### Computed densities of states near the Fermi level across crystals that contain tungsten

The table lists the densities of states near the Fermi level of 9 crystals that contain tungsten, calculated with r2SCAN in Quantum ESPRESSO. All calculations use structures previously relaxed with PBEsol. The mean atomic mass comes from the chemical formula, not from the calculations.

| crystal | DOS within 0.2 eV of the Fermi level (states/eV per atom) | mean atomic mass (u) |
|---|---|---|
| Re2W (Fmmm) | 0.80 | 185 |
| TiWN (P3m1) | 0.39 | 82 |
| ZrTa3WC5 (Cm) | 0.32 | 88 |
| Re2W (P-3m1) | 0.81 | 185 |
| WN (wurtzite) | 0.64 | 99 |
| Mg2WB6 (P6/mmm) | 0.23 | 33 |
| WN (WC type) | 0.50 | 99 |
| ZrWMo (Imma) | 0.46 | 124 |
| WC (WC type) | 0.15 | 98 |

At 0.81 states/eV per atom, the density of states near the Fermi level of Re2W (P-3m1) is the highest in the set, and at 0.15 states/eV per atom, that of WC is the lowest. Crystals with a higher density of states near the Fermi level mostly have a higher mean atomic mass as well. The tendency fails for TiWN and WC. Although TiWN has the higher density of states near the Fermi level, 0.39 states/eV per atom against 0.15 states/eV per atom, its mean atomic mass of 82 u is lower than the 98 u of WC.